Calculated minimum direct gaps of crystals that contain scandium

The table summarizes LDA results from Elk 10.4.9 for the minimum direct gaps of 10 crystals that contain scandium. The structures used here come from a prior relaxation with PBEsol. The mean atomic mass in the table requires no calculation, since it follows from the formula.

```
crystal               minimum direct gap (eV)  mean atomic mass (u)
Sc3InN4 (Cmmm)                            0.7                  38.2
ScInN2 (P4/mmm)                           0.9                  46.9
YSc2InN4 (C2/m)                           1.2                  43.7
ScNiP (half-Heusler)                      1.4                  44.9
CuScO2 (R-3m)                             1.8                  35.1
ScInN2 (R-3m)                             2.5                  46.9
ScAlN2 (P-4m2)                            2.8                  25.0
ScOF (R-3m)                               4.4                  26.7
NaScO2 (R-3m)                             4.6                  25.0
ScF3 (ReO3 type)                          6.7                  25.5
```

- There is a general trend for the minimum direct gap to be smaller where the mean atomic mass is higher.
- ScInN2 (R-3m) does not fit this tendency: its mean atomic mass is higher than that of Sc3InN4 (46.9 u against 38.2 u), yet its minimum direct gap is larger (2.5 eV against 0.7 eV).
- ScAlN2 and ScF3 have nearly the same mean atomic mass (25.0 u and 25.5 u), yet their minimum direct gap values differ clearly, at 2.8 eV and 6.7 eV.